## Calculated degree of spin polarisation near the Fermi level and net spin moment per atom of crystals that contain tantalum

This table holds calculated degree of spin polarisation near the Fermi level and net spin moment per atom for 10 crystals that contain tantalum. The method is PBEsol, the program GPAW 26.7.0. Before these calculations, all structures had been relaxed with PBE. The formula alone fixes the mean atomic mass, so it is not a result of the calculations.

```
crystal	structure	mean atomic mass (u)	degree of spin polarisation (%)	net moment per atom (μB)
Ba2TaFeO6	P4/mmm	60.74	56.08	0.4
TaVO4	Cmmm	49.31	93.89	0.3
TaVSe4	Cmmm	91.30	68.75	0.3
TaCoW	P3m1	141.24	13.14	0.3
TiTaO4	P-4m2	48.80	84.00	0.1
TaRuO4	Cmmm	57.67	46.07	0.1
TaCo2	cubic Laves	99.61	12.48	0.1
TaVSe5	Pm	89.54	38.09	0.1
TaVSe5	I4mm	89.54	19.09	0.1
Ba2TaRuO6	Fm-3m	65.27	61.57	0.1
```

The degree of spin polarisation near the Fermi level mostly falls as the mean atomic mass rises: a higher mean atomic mass tends to mean a lower degree of spin polarisation near the Fermi level. One exception is TaVSe4. Its mean atomic mass is higher than that of TaRuO4, 91.30 u against 57.67 u, but its degree of spin polarisation near the Fermi level is higher, 68.75 % against 46.07 %. The highest degree of spin polarisation near the Fermi level in the table belongs to TaVO4, 93.89 %, the lowest to TaCo2, 12.48 %.